Calculated mean nearest-neighbour distance and bulk modulus of crystals of three elements

The mean nearest-neighbour distance and bulk modulus shown here for 10 crystals of three elements were not measured but calculated, with PET-OMat-S as implemented in UPET 0.3.1.

| crystal | mean nearest-neighbour distance (Å) | bulk modulus (GPa) |
|---|---|---|
| YAl3O6 (R3) | 1.92 | 182.67 |
| MnCo2Pd2 (R3m) | 2.54 | 144.64 |
| Ti2VSi3 (Amm2) | 2.59 | 144.67 |
| NbVAs4 (Cm) | 2.59 | 109.43 |
| AlCoNi (Cm) | 2.44 | 167.32 |
| Y2InN3 (I4/mmm) | 2.37 | 147.05 |
| Al2Cu5Ag (R-3m) | 2.51 | 124.76 |
| In4SbAs3 (P-43m) | 2.72 | 45.12 |
| GdGa2Ni (Cmmm) | 2.57 | 87.92 |
| Al5GaIn2 (Fmmm) | 2.88 | 48.41 |

In most cases, a higher bulk modulus was accompanied by a smaller mean nearest-neighbour distance. This did not hold for Ti2VSi3 and Al2Cu5Ag. The bulk modulus of Ti2VSi3, 144.67 GPa, exceeded that of Al2Cu5Ag, 124.76 GPa, but the mean nearest-neighbour distance of Ti2VSi3 was larger, at 2.59 Å against 2.51 Å. The mean nearest-neighbour distance ranged from 1.92 Å for YAl3O6 to 2.88 Å for Al5GaIn2.